Calculated Young's modulus, bulk modulus and band gap are tabulated for 8 crystals of two elements. Calculations were done with PBEsol+D3(BJ) in VASP.

| crystal | Young's modulus (GPa) | bulk modulus (GPa) | band gap (eV) |
|---|---|---|---|
| LuS (rock salt) | 146 | 122 | 0.0 |
| LaS (rock salt) | 121 | 99 | 0.0 |
| TlAs (zinc blende) | 53 | 51 | 0.0 |
| InSe (P6_3/mmc) | 45 | 34 | 0.4 |
| CdSe (wurtzite) | 38 | 57 | 0.6 |
| GaAs (zinc blende) | 110 | 75 | 0.7 |
| AlSb (zinc blende) | 74 | 58 | 1.1 |
| MgCl2 (CdI2 type) | 38 | 26 | 5.5 |

A tendency is seen: as the Young's modulus rises, the bulk modulus mostly rises with it. The trend is not followed by InSe and CdSe. The Young's modulus of InSe is higher (45 GPa, against 38 GPa for CdSe), while the bulk modulus of InSe, at 34 GPa, is lower than the 57 GPa of CdSe.